## Results for sulfur-doped crystals: gap between filled and empty levels and change in volume per atom

Below are calculated gap between filled and empty levels and change in volume per atom for 9 sulfur-doped crystals. The values come from r2SCAN+rVV10 calculations run in the unnamed code.

```
crystal,crystal structure,defect,gap between filled and empty levels (eV),change in volume (%)
GeSb2Te4,R3m,"S-doped, cell of 28 atoms",0.14,-1.248
C,R-3m,"S-doped, cell of 52 atoms",0.03,4.219
CdTe,wurtzite,"S-doped, cell of 36 atoms",1.16,-1.751
Si2Ge3SnN8,Pm,"S-doped, cell of 28 atoms",0.00,4.362
CuBSe2,I-42d,"S-doped, cell of 32 atoms",1.65,-1.118
GeBi2Te4,R-3m,"S-doped, cell of 28 atoms",0.85,-1.391
Si,Cmcm,"S-doped, cell of 60 atoms",0.00,0.014
GaAlAs2,Pmn2_1,"S-doped, cell of 32 atoms",0.00,-0.164
InSe,R3m,"S-doped, cell of 28 atoms",0.83,-0.699
```

In the table, S-doped CdTe has the smallest change in volume per atom, -1.751 %, and S-doped Si2Ge3SnN8 the largest, 4.362 %. Across the table, the gap between filled and empty levels largely falls as the change in volume per atom rises. S-doped C and S-doped GaAlAs2 do not follow this: S-doped C has the larger change in volume per atom (4.219 % against -0.164 %), but its gap between filled and empty levels is larger (0.03 eV against 0.00 eV). Crystals that contain tellurium, 3 in total, average -1.463 % in change in volume per atom. The remaining crystals average 1.102 %.